Here are the defect formation energy and maximum gap near the Fermi level of 9 selenium vacancies in crystals that contain selenium. None of these values is taken from experiment: each comes from my own PBE+D3(BJ) calculation in Quantum ESPRESSO.

<table>
<tr><th>crystal</th><th>crystal structure</th><th>defect</th><th>defect formation energy (eV)</th><th>max. gap near the Fermi level (eV)</th></tr>
<tr><td>SiSe2</td><td>P2_1/c</td><td>Se vacancy (site 4 of 4), cell of 23 atoms</td><td>1.3</td><td>1.886</td></tr>
<tr><td>Al2SeS</td><td>P-6m2</td><td>Se vacancy, cell of 31 atoms</td><td>3.1</td><td>0.835</td></tr>
<tr><td>GaIn3Se4</td><td>P3m1</td><td>Se vacancy (site 1 of 4), cell of 31 atoms</td><td>2.2</td><td>0.409</td></tr>
<tr><td>SnSeS</td><td>P3m1</td><td>Se vacancy (site 2 of 3), cell of 35 atoms</td><td>1.4</td><td>0.336</td></tr>
<tr><td>GeSn2Se6</td><td>C2/m</td><td>Se vacancy (next to 2 Ge and 1 Sn), cell of 26 atoms</td><td>0.8</td><td>0.296</td></tr>
<tr><td>Ga8Se7S</td><td>P1</td><td>Se vacancy (site 6 of 7), cell of 31 atoms</td><td>2.9</td><td>0.292</td></tr>
<tr><td>Se</td><td>P3_221</td><td>Se vacancy, cell of 26 atoms</td><td>1.4</td><td>0.237</td></tr>
<tr><td>TeSe</td><td>P3_221</td><td>Se vacancy, cell of 23 atoms</td><td>0.9</td><td>0.232</td></tr>
<tr><td>Sb2Se3</td><td>R-3m</td><td>Se vacancy (3-fold site), cell of 34 atoms</td><td>1.6</td><td>0.232</td></tr>
</table>

Nearly the same maximum gap near the Fermi level does not mean the same defect formation energy here: the Se vacancy in GeSn2Se6 has 0.296 eV and 0.8 eV, the Se vacancy in Ga8Se7S has 0.292 eV and 2.9 eV. Sorting the crystals by maximum gap near the Fermi level does not bring their defect formation energy into any recognisable order. The defect energies are for neutral defects, with atoms exchanged with the pure elements.